# Crystals of two elements: calculated volume per atom and density

For 14 crystals of two elements, the following table gives the volume per atom and density. These values come from calculations with MACE-MPA-0, carried out in MACE. While the other values are calculated, the mean atomic mass simply follows from the chemical formula of each crystal.

| crystal | structure | volume per atom (Å³) | density (g/cm³) | mean atomic mass (u) |
|---|---|---|---|---|
| Fe5Pt | P-3m1 | 12.8 | 10.238 | 79.05 |
| Ta3Si | P4_2/n | 16.9 | 14.044 | 142.73 |
| Rb2Na | P-3m1 | 70.9 | 1.514 | 64.64 |
| BeTe | wurtzite | 23.4 | 4.853 | 68.31 |
| V2Al | P4_2/mnm | 13.9 | 5.115 | 42.96 |
| Cu3Sb | Pmmn | 15.0 | 8.646 | 78.10 |
| NiRh | R-3m | 12.9 | 10.431 | 80.80 |
| MnPd | NiAs type | 15.4 | 8.705 | 80.68 |
| ReB4 | Immm | 8.4 | 9.031 | 45.89 |
| FeAu7 | Fm-3m | 17.6 | 16.922 | 179.33 |
| IrMo | P-3m1 | 14.9 | 16.054 | 144.09 |
| ZnAg | R-3m | 16.4 | 8.755 | 86.62 |
| Ge3C | P-6m2 | 18.3 | 5.214 | 57.48 |
| TaO2 | rutile | 12.0 | 9.863 | 70.98 |

A general trend links the two properties, in that a higher density usually comes with a higher mean atomic mass. A counterexample is provided by Fe5Pt, whose density of 10.238 g/cm³ is higher than the 8.755 g/cm³ of ZnAg, while its mean atomic mass (79.05 u) is nevertheless lower than the 86.62 u of ZnAg. Although the atoms of ZnAg are heavier than those of Fe5Pt, ZnAg has the lower density. What decides the matter is the volume per atom, which is 16.4 Å³ for ZnAg and 12.8 Å³ for Fe5Pt. Because density is the mean atomic mass divided by this volume, the roomier arrangement wins out. Another case runs against the tendency too. The density of ReB4 is higher than that of BeTe, 9.031 g/cm³ as against 4.853 g/cm³, but ReB4 shows a lower mean atomic mass, 45.89 u as opposed to 68.31 u. The heavier atoms of BeTe would on their own raise its density, yet BeTe is still less dense than ReB4. This follows entirely from the space its atoms occupy: the volume per atom is 23.4 Å³, while that of ReB4 is 8.4 Å³. As density equals the mean atomic mass divided by the volume per atom, the greater volume outweighs the greater mass.